## Table of maximum shift of a host atom and gap between filled and empty levels for point defects in crystals that contain molybdenum

Each row of the table is one of 9 point defects in crystals that contain molybdenum, with its maximum shift of a host atom and gap between filled and empty levels as obtained from PBE calculations in the unnamed code.

```
crystal	crystal structure	defect	max. shift of a host atom (Å)	gap between filled and empty levels (eV)
WMoTe4	–	Mo-on-W antisite, sheet, cell of 36 atoms	0.005	1.01
Ba2Sr2RuMoO8	Amm2	Ba-on-Sr antisite (site 2 of 2), cell of 28 atoms	0.093	0.19
NbReMoS6	–	S vacancy (next to 2 Nb and 1 Re), sheet, cell of 26 atoms	0.103	0.84
WMoSi4	P2	W vacancy (site 2 of 3), cell of 35 atoms	0.127	0.00
Li2CuWMoO8	P1	Li vacancy (site 1 of 2), cell of 25 atoms	0.187	0.05
MoPBr	–	P vacancy, sheet, cell of 35 atoms	0.394	0.00
WMoO6	P4mm	O vacancy (next to 1 Mo), cell of 31 atoms	0.529	0.00
FeAgMo2O8	P2	O vacancy (site 1 of 4), cell of 23 atoms	0.557	0.17
SrMoO4	I4_1/a	O interstitial, cell of 25 atoms	0.587	3.08
```

For these crystals, the gap between filled and empty levels does not follow the maximum shift of a host atom in any clear way.